For 17 crystals that contain silicon, the table gives the elastic constant C12, elastic constant C44, lattice thermal conductivity at 300 K and elastic constant C11 that UPET yields at the PET-OMAD-S level.

\begin{tabular}{lrrrrr}
\hline
crystal & structure & C12 (GPa) & C44 (GPa) & lattice thermal conductivity at 300 K (W/(m K)) & C11 (GPa) \\
\hline
SiO2 & rutile & 190.9 & 236.2 & 80.67 & 401 \\
Si7SnC8 & F-43m & 133.6 & 188.0 & 141.08 & 335 \\
FeSi & P2\_13 & 136.1 & 136.9 & 15.44 & 368 \\
SiC & P3m1 & 87.4 & 112.4 & 303.03 & 460 \\
NbRhSi & half-Heusler & 137.1 & 94.3 & 36.41 & 278 \\
HfPdSi & half-Heusler & 143.4 & 67.4 & 35.53 & 220 \\
ZrPdSi & half-Heusler & 111.2 & 63.1 & 26.96 & 194 \\
Si9Ge & I-4 & 52.2 & 61.5 & 37.84 & 143 \\
SiGe & zinc blende & 54.4 & 58.1 & 112.34 & 121 \\
SiO2 & P3\_221 & 6.9 & 53.5 & 5.40 & 80 \\
SiGe2 & I4\_1/amd & 27.2 & 53.3 & 46.96 & 137 \\
Si3Ge & R3m & 50.9 & 42.8 & 62.17 & 154 \\
Si3Ge11 & R3m & 41.9 & 37.4 & 28.50 & 133 \\
SiS2 & I-42d & -5.2 & 30.8 & 8.69 & 49 \\
Si3Sn & R3m & 45.8 & 30.3 & 35.41 & 120 \\
SiSe2 & I-42d & -2.0 & 25.2 & 3.27 & 40 \\
SiO2 & I-42d & -38.3 & 23.6 & 10.54 & 81 \\
\hline
\end{tabular}

Crystals with a higher lattice thermal conductivity at 300 K mostly have a higher elastic constant C11 as well. One exception involves SiGe and FeSi. The lattice thermal conductivity at 300 K of SiGe is higher (112.34 W/(m K) against 15.44 W/(m K)), but its elastic constant C11 is lower (121 GPa against 368 GPa). Replacing the element by the next one down its group, as in SiO2 (I-42d) 10.54 W/(m K), SiS2 8.69 W/(m K), SiSe2 3.27 W/(m K), decreases the lattice thermal conductivity at 300 K each time.